## Calculated formation energy and volume per atom for crystals that contain titanium

I calculated the formation energy and volume per atom of 6 crystals that contain titanium with r2SCAN, using VASP 6.6.1, and the table lists the results.

| crystal | structure | formation energy (eV/atom) | volume per atom (Å³) |
|---|---|---|---|
| TiWN2 | P-6 | −1.155 | 10.538 |
| Hf2TiCN2 | P3m1 | −1.728 | 11.191 |
| ZrTi7Si8 | Pmmm | −0.516 | 14.875 |
| ScTi7 | P-6m2 | 0.030 | 18.027 |
| ZrHfTiGeO8 | Pm | −3.058 | 18.334 |
| ZrTi3S8 | P-4m2 | −1.418 | 21.293 |

Between formation energy and volume per atom there is no evident link in these data.